# Calculated density and elastic constant C13 for crystals that contain bismuth

I ran PET-MAD-S 1.6+D3(BJ) calculations in UPET for 13 crystals that contain bismuth, and the table gives their density and elastic constant C13.

```
crystal     structure  density (g/cm³)  C13 (GPa)
CuBiSbCl         P3m1              6.1       21.0
BiSb3Te5Se        R3m              6.7       20.9
Bi2Te3           R-3m              7.6       19.1
Li3BiSe3          R3c              5.0       11.9
ScBiTeSe2         R3m              6.4       20.2
Li2VBiO6           R3              6.1       70.7
LiBiBr4          R-3m              5.3       28.5
ZnAlBiS4          I-4              4.2       28.7
CuBiPCl          P3m1              5.5       13.6
Bi3Te2Se         P3m1              8.0       23.6
Bi3SbS6           R3m              6.1       23.2
NaBiSe2          P3m1              5.0        9.3
Li2BiSbO6          R3              6.8       86.5
```

Knowing the density of a crystal in this set says little about its elastic constant C13.